### Calculated density and volume per atom of crystals that contain scandium

My calculations with PET-MAD-S 1.6 in UPET 0.3.1 gave the density and volume per atom of the 12 crystals that contain scandium shown in the table. I added the mean atomic mass for comparison. It is taken from the formula and is not an output of the calculations.

\begin{tabular}{lrrr}
\hline
crystal & mean atomic mass (u) & density (g/cm³) & volume per atom (Å³) \\
\hline
Sc2CuAu (P4/mmm) & 87.61 & 7.904 & 18.40 \\
YScAs2 (P4/mmm) & 70.93 & 5.174 & 22.76 \\
Sc2GeTe2S2 (Imm2) & 68.84 & 4.528 & 25.24 \\
Na3Sc3Ag6AsP5 (P3) & 60.05 & 5.383 & 18.52 \\
NaScHf2O6 (Pmm2) & 52.09 & 6.357 & 13.61 \\
YScInN3 (C2/m) & 48.45 & 6.243 & 12.89 \\
YSc2In2N5 (R3m) & 47.85 & 6.388 & 12.44 \\
ScAlGa6O12 (P1) & 34.11 & 5.312 & 10.66 \\
YSc2AlN4 (C2) & 32.73 & 4.723 & 11.51 \\
YScV2O8 (I-4) & 30.31 & 4.516 & 11.15 \\
Sc2AlGaSiO8 (Cm) & 26.36 & 4.214 & 10.39 \\
Sc2AlGaB2N6 (Cm) & 24.36 & 3.928 & 10.30 \\
\hline
\end{tabular}

Crystals with a higher mean atomic mass mostly have a larger volume per atom as well, though this is a tendency and not a strict rule. For Sc2CuAu and Sc2GeTe2S2, the relation is reversed. The mean atomic mass of Sc2CuAu is higher (87.61 u against 68.84 u), but its volume per atom is smaller (18.40 Å³ against 25.24 Å³). If I only take the 4 crystals that contain aluminium, the mean volume per atom is 10.71 Å³. The other crystals give a mean of 16.88 Å³.